Crystals that contain oxygen and their calculated effective electron mass and band gap

For 7 crystals that contain oxygen, the table gives the effective electron mass and band gap as obtained from PBE calculations carried out with Quantum ESPRESSO 7.5. The crystal structures used here had been relaxed beforehand with PBEsol. The mean atomic mass is simply obtained from the formula, whereas the other values come from the calculations.

```
crystal     structure  electron mass (mₑ)  band gap (eV)  mean atomic mass (u)
Mg3CdO4          Amm2               0.318           1.81                  31.2
ZrHfPb2O6        P4mm               0.325           2.25                  78.0
HfSnPb2O6        I4mm               0.322           2.47                  80.8
Mg2HfTiO6        P4mm               0.479           2.78                  37.1
BaSrZr2O6        Amm2               0.530           3.32                  50.3
ZrHf4SnO12       I222               0.858           3.95                  62.0
Si3GeO8           P-4               0.596           5.23                  23.7
```

Of the crystals listed, Si3GeO8 has the largest band gap, 5.23 eV, and Mg3CdO4 the smallest, 1.81 eV. If the crystals are compared in pairs, the one with the larger effective electron mass mostly has the larger band gap too. An exception is found in ZrHfPb2O6 and HfSnPb2O6, where the crystal with the larger effective electron mass, ZrHfPb2O6 (0.325 mₑ against 0.322 mₑ), has the smaller band gap, 2.25 eV against 2.47 eV.

These results say nothing about whether all of the crystals can be made. A number of them exist only on paper.